Here we turn to 14 crystals that contain calcium. Their densities of states near the Fermi level, as listed in the table, come from calculations with r2SCAN performed in VASP 6.6.1. The structures used here are those obtained from a preceding relaxation with PBE. Strictly speaking, the mean atomic mass is not an outcome of the calculations but a consequence of the composition given by the formula.

| crystal | structure | DOS within 0.2 eV of the Fermi level (states/eV per atom) | mean atomic mass (u) |
|---|---|---|---|
| CaNi2 | cubic Laves | 0.880 | 52 |
| CaRuSO2 | P4/mmm | 0.618 | 41 |
| SrCaAl2O6 | P4/mmm | 0.608 | 28 |
| CaOsO3 | I4/mcm | 0.519 | 56 |
| CaIrO3 | I4/mcm | 0.496 | 56 |
| CaLaAl2O6 | Fm-3m | 0.481 | 33 |
| CaFe2As2 | I4/mmm | 0.475 | 60 |
| CaSbI | Fmmm | 0.453 | 96 |
| SrCaHfAlO6 | F-43m | 0.440 | 43 |
| Ca2WN2 | C2/m | 0.369 | 58 |
| Ca2TiCrO6 | P4/mmm | 0.321 | 28 |
| Ca2InN | Cmcm | 0.284 | 52 |
| CaLaTi2O6 | Fm-3m | 0.262 | 37 |
| CaTiTeO2 | P3m1 | 0.184 | 50 |

Of the crystals listed, CaNi2 has the highest density of states near the Fermi level, at 0.880 states/eV per atom, and CaTiTeO2 the lowest, at 0.184 states/eV per atom. Ordering the crystals by mean atomic mass does not bring any clear order into their values of density of states near the Fermi level. Of the crystals listed, 3 contain titanium. Their mean density of states near the Fermi level is 0.256 states/eV per atom, against 0.511 states/eV per atom for the remainder.